## Point defects in crystals that contain silicon compared by gap between filled and empty levels and maximum atomic spin moment

We calculate the gap between filled and empty levels and maximum atomic spin moment of 10 point defects in crystals that contain silicon with WC in GPAW 26.7.0 and collect the values in the table below. All structures were relaxed with PBE before these calculations.

```
crystal,crystal structure,defect,gap between filled and empty levels (eV),max. spin moment of an atom (μB)
Si3Ge3N8,C2,"B-doped, cell of 28 atoms",0.00,0.043
Si3Ge4Sn,R3m,"Ge vacancy (site 8 of 8), cell of 47 atoms",0.00,0.000
ZrSiO4,I-4m2,"Ta-doped, −3.6% biaxial strain in the (001) plane, cell of 30 atoms",0.00,0.417
Hf3Si3N8,R3,"N vacancy (next to 3 Si), cell of 27 atoms",0.00,0.073
Si2GeO6,C2,"Al-doped, cell of 36 atoms",0.02,0.118
HfSi2SnO8,I-4m2,25% B,0.22,0.143
SiGeN2O,P2_1,"Sb-doped, cell of 30 atoms",0.29,0.179
Si3N4,P6_3/m,"C-doped, cell of 28 atoms",0.31,0.238
SiO2,P4_12_12,"Si vacancy, cell of 23 atoms",0.70,0.559
SnSiO4,P2_1,"P-doped, cell of 24 atoms",1.18,0.313
```

The table shows a tendency for the gap between filled and empty levels to increase with the maximum atomic spin moment. Compare Ta-doped ZrSiO4 with HfSi2SnO8 with 25% B: Ta-doped ZrSiO4 has the larger maximum atomic spin moment (0.417 μB versus 0.143 μB) but the smaller gap between filled and empty levels (0.00 eV versus 0.22 eV).